### Calculated work function and density of states near the Fermi level of films with (100) faces that contain nickel

For 12 films with (100) faces that contain nickel, the work function and density of states near the Fermi level were calculated with PBEsol, using Quantum ESPRESSO. The results are given in the following table. These calculations were performed on structures relaxed in advance with PBE.

| crystal | crystal structure | film | work function (eV) | DOS within 0.2 eV of the Fermi level (states/eV per atom) |
|---|---|---|---|---|
| NiPtSi2(100) | Pmn2_1 | 10.6 Å | 4.95 | 0.365 |
| TiNi(100) | – | 8 Å, Ti at the surface | 3.26 | 1.006 |
| Ni2PbSb3(100) | – | 10 Å, Pb at the surface | 4.07 | 0.641 |
| NiSb2(100) | – | 10 Å, Sb at the surface | 4.48 | 0.353 |
| LaNiIrAs2(100) | P4/nmm | 8.7 Å | 4.10 | 0.647 |
| Ti2NiPt(100) | – | 9 Å, Ni at the surface | 4.10 | 1.267 |
| HfTi2Ni3(100) | – | 8 Å, Hf at the surface | 3.04 | 0.805 |
| TiNiSi2(100) | Pmn2_1 | 7.6 Å | 4.37 | 0.465 |
| Ni2SiGe(100) | P2_1 | 9.3 Å | 4.66 | 0.406 |
| NiPdSi2(100) | P2_1 | 13.6 Å | 4.88 | 0.362 |
| ZrNiSi2(100) | Pmn2_1 | 9.7 Å | 4.13 | 0.428 |
| NiGe(100) | Pnma | 10.8 Å | 4.71 | 0.463 |

The highest density of states near the Fermi level in the table was found for Ti2NiPt(100) (1.267 states/eV per atom), the lowest for NiSb2(100) (0.353 states/eV per atom). In most cases, a higher density of states near the Fermi level was accompanied by a smaller work function. An exception to this tendency was NiPtSi2(100): its density of states near the Fermi level was higher than that of NiSb2(100) (0.365 states/eV per atom against 0.353 states/eV per atom), yet its work function was larger (4.95 eV against 4.48 eV).